Calculated change in volume per atom, maximum atomic spin moment and maximum gap near the Fermi level of point defects in crystals that contain oxygen

Below are the change in volume per atom, maximum atomic spin moment and maximum gap near the Fermi level of 8 point defects in crystals that contain oxygen. The values come from PBE calculations done in VASP, not from measurement.

```
crystal    crystal structure                                                              defect  change in volume (%)  max. spin moment of an atom (μB)  max. gap near the Fermi level (eV)
MgO2                    Pa-3                                                            6.25% Cl                 6.451                               0.5                               1.279
CaH2CClO3               C2/m                                          Te-doped, cell of 32 atoms                 3.706                               0.4                               1.718
TaNbO5                  P2/m                                           P-doped, cell of 28 atoms                 3.960                               0.3                               0.260
MgO                     R-3m  P-doped, −2.4% biaxial strain in the (111) plane, cell of 32 atoms                 3.798                               0.3                               3.002
Si2GeO6                   C2                                          Bi-doped, cell of 36 atoms                 3.804                               0.2                               3.126
InHO2                 Pmn2_1                                          Zn-doped, cell of 32 atoms                -1.705                               0.1                               1.735
LaVO4               I4_1/amd                                          Zr-doped, cell of 36 atoms                 2.196                               0.1                               2.975
ZrSiO4                I4_1/a                                          Lu-doped, cell of 24 atoms                 2.207                               0.1                               4.052
```

The change in volume per atom ranges from -1.705 % for Zn-doped InHO2 to 6.451 % for MgO2 with 6.25% Cl. As a rule, the change in volume per atom tends to be larger where the maximum atomic spin moment is larger. Compare Te-doped CaH2CClO3 and Bi-doped Si2GeO6: Te-doped CaH2CClO3 has a larger maximum atomic spin moment, 0.4 μB against 0.2 μB, and still its change in volume per atom of 3.706 % is smaller than the 3.804 % of Bi-doped Si2GeO6.